## Point defects in crystals that contain niobium and their maximum gap near the Fermi level and maximum atomic spin moment

This table lists maximum gap near the Fermi level and maximum atomic spin moment for 12 point defects in crystals that contain niobium, all calculated with HSE06@PBE in GPAW. Before any of this, the crystal structures were relaxed using r2SCAN.

| crystal | crystal structure | defect | max. gap near the Fermi level (eV) | max. spin moment of an atom (μB) |
|---|---|---|---|---|
| NbInO4 | P2/c | In vacancy, cell of 23 atoms | 2.92 | 0.68 |
| Y2TaNbO8 | C2 | Br-doped, cell of 24 atoms | 3.46 | 0.64 |
| Nb2O5 | Pbam | F interstitial, cell of 29 atoms | 2.89 | 0.48 |
| LaNbO4 | I4_1/a | Nb interstitial, cell of 25 atoms | 3.31 | 0.37 |
| La2TaNbO8 | P2 | La vacancy (site 2 of 2), cell of 23 atoms | 2.75 | 0.34 |
| KLiNb2O6 | C2 | Zr-doped, cell of 30 atoms | 2.90 | 0.29 |
| NbS2I2 | – | 8.33% Te, sheet | 1.30 | 0.28 |
| LiNbO3 | R3c | N-doped, cell of 40 atoms | 2.00 | 0.27 |
| Rb3NbO8 | I-42m | P-doped, cell of 24 atoms | 2.27 | 0.26 |
| NbSbO4 | Pna2_1 | 12.5% Sn | 1.80 | 0.26 |
| TaNbAl2O8 | Cm | 6.25% P | 1.90 | 0.25 |
| YNbO4 | C2/c | 6.25% N | 2.77 | 0.25 |

Br-doped Y2TaNbO8 has the largest maximum gap near the Fermi level here, 3.46 eV. At the other end is NbS2I2 with 8.33% Te, with 1.30 eV. In most cases, a crystal with a larger maximum gap near the Fermi level also has a larger maximum atomic spin moment. It doesn't hold for YNbO4 with 6.25% N compared with NbS2I2 with 8.33% Te. Its maximum gap near the Fermi level is larger (2.77 eV against 1.30 eV), yet its maximum atomic spin moment, at 0.25 μB, is smaller than that of NbS2I2 with 8.33% Te, at 0.28 μB. If you only looked at maximum gap near the Fermi level, you'd call the In vacancy in NbInO4 (2.92 eV) and the F interstitial in Nb2O5 (2.89 eV) alike. Their maximum atomic spin moment of 0.68 μB and 0.48 μB says otherwise.